We calculated the density and lattice parameter a of 6 crystals of space group Pm-3n that contain molybdenum. The method was MACE-MPA-0. The calculations ran in MACE.

```
crystal,density (g/cm³),a (Å)
PtMo3,12.7,5.0124
Mo3Sn,10.2,5.1039
NiMo3,9.8,4.8955
Mo3Ge,9.8,4.9677
NbMo3,9.3,5.1419
AlMo3,8.5,4.9683
```

No crystal in the table has a density above that of PtMo3, which is 12.7 g/cm³. No crystal has one below that of AlMo3, which is 8.5 g/cm³. Sort the crystals by lattice parameter a. The density then follows no clear trend.